This table gives the degree of spin polarisation near the Fermi level, density of states near the Fermi level and net spin moment per atom of 11 crystals of space group P4/mmm. The figures were calculated, using PBE within SIESTA. The crystal structures had been relaxed beforehand with a different method, PBEsol.

| crystal | degree of spin polarisation (%) | DOS within 0.2 eV of the Fermi level (states/eV per atom) | net moment per atom (μB) |
|---|---|---|---|
| Mn2ZnNi | 45.1 | 0.7 | 1.83 |
| LiTiCo6C2 | 51.2 | 0.6 | 0.13 |
| Na5NiSO2 | 100.0 | 0.6 | 0.11 |
| Co5Si3Ge2 | 26.8 | 0.6 | 0.28 |
| Mn3Zn4W | 11.1 | 0.5 | 1.18 |
| Mn3Zn4Re | 22.0 | 0.5 | 1.22 |
| MnGa | 27.1 | 0.5 | 1.24 |
| La2VZnO6 | 77.8 | 0.3 | 0.09 |
| Ba2NbFeO6 | 43.2 | 0.2 | 0.42 |
| La2FeSiO6 | 45.7 | 0.2 | 0.28 |
| Ca2VMnO6 | 30.3 | 0.2 | 0.28 |

The degree of spin polarisation near the Fermi level and the net spin moment per atom tend to move in opposite directions: a higher degree of spin polarisation near the Fermi level mostly goes with a smaller net spin moment per atom. The trend does not hold for Mn2ZnNi and Co5Si3Ge2. Although the degree of spin polarisation near the Fermi level of Mn2ZnNi is higher (45.1 % against 26.8 %), its net spin moment per atom of 1.83 μB is larger than the 0.28 μB of Co5Si3Ge2. The tendency fails too for MnGa relative to Mn3Zn4W. The degree of spin polarisation near the Fermi level of MnGa is higher (27.1 % and 11.1 % respectively), but its net spin moment per atom is larger (1.24 μB and 1.18 μB respectively). Of the crystals listed, Na5NiSO2 has the highest degree of spin polarisation near the Fermi level (100.0 %) and Mn3Zn4W the lowest (11.1 %).